**Formation energy and lattice parameter a of crystals of space group P-6m2 that contain sulfur**

The table lists the formation energy and lattice parameter a of 9 crystals of space group P-6m2 that contain sulfur, calculated with rev-vdW-DF2 in Quantum ESPRESSO. The mean atomic mass is not a calculated result but follows directly from the chemical formula.

<table>
<tr><th>crystal</th><th>formation energy (eV/atom)</th><th>mean atomic mass (u)</th><th>a (Å)</th></tr>
<tr><td>ZrW2MoS8</td><td>−1.06</td><td>67.6</td><td>3.2600</td></tr>
<tr><td>TiWMo2S8</td><td>−1.08</td><td>56.7</td><td>3.2029</td></tr>
<tr><td>ZrMo3S8</td><td>−1.09</td><td>53.0</td><td>3.2605</td></tr>
<tr><td>TiReS4</td><td>−0.89</td><td>60.4</td><td>3.2838</td></tr>
<tr><td>WSnS4</td><td>−0.48</td><td>71.8</td><td>3.3860</td></tr>
<tr><td>HfMo3S8</td><td>−1.10</td><td>60.2</td><td>3.2548</td></tr>
<tr><td>CdSiS2</td><td>−0.26</td><td>51.2</td><td>4.1165</td></tr>
<tr><td>TiMo3S8</td><td>−1.10</td><td>49.3</td><td>3.2034</td></tr>
<tr><td>TiMoS4</td><td>−1.17</td><td>45.3</td><td>3.2417</td></tr>
</table>

The formation energy ranges from −1.17 eV/atom for TiMoS4 to −0.26 eV/atom for CdSiS2. Crystals with a higher formation energy tend to have a larger lattice parameter a as well. One deviation is found for TiWMo2S8 and HfMo3S8. The formation energy is −1.08 eV/atom for TiWMo2S8 and −1.10 eV/atom for HfMo3S8, while the lattice parameter a is 3.2029 Å and 3.2548 Å, so the lattice parameter a of TiWMo2S8 is smaller despite its higher formation energy. When one element is exchanged for the next heavier member of its group, as in TiMo3S8 −1.10 eV/atom, ZrMo3S8 −1.09 eV/atom, HfMo3S8 −1.10 eV/atom, the formation energy increases at some steps and decreases at others. The average formation energy differs between the 6 crystals that contain molybdenum (−1.10 eV/atom) and the rest of the table (−0.54 eV/atom).